Density, mean nearest-neighbour distance and minimum direct gap of selected crystals of space group R32

Using SIESTA 5.4.2 at the PBEsol level, the density, mean nearest-neighbour distance and minimum direct gap were obtained for 10 crystals of space group R32. They are listed below.

```
crystal     density (g/cm³)  mean nearest-neighbour distance (Å)  minimum direct gap (eV)
CO2                     2.6                                1.394                     6.18
YGa3B4O12               4.6                                1.516                     4.85
ScAlO3                  3.9                                1.960                     4.47
ScGaO3                  5.0                                1.999                     3.72
ScInO3                  5.6                                2.102                     2.93
Ga3InB4O12              4.9                                1.513                     2.64
ScBiO3                  7.2                                2.167                     2.24
LiTa2AgO6               8.3                                2.029                     1.98
SnO2                    3.2                                1.973                     1.96
GaInO3                  6.8                                2.044                     1.59
```

The highest density belongs to LiTa2AgO6 (8.3 g/cm³) and the lowest to CO2 (2.6 g/cm³). Crystals with a larger mean nearest-neighbour distance mostly have a higher density as well. The tendency does not hold for SnO2 and Ga3InB4O12. Although SnO2 has the larger mean nearest-neighbour distance of the two (1.973 Å, 1.513 Å), its density of 3.2 g/cm³ is lower than the 4.9 g/cm³ of Ga3InB4O12.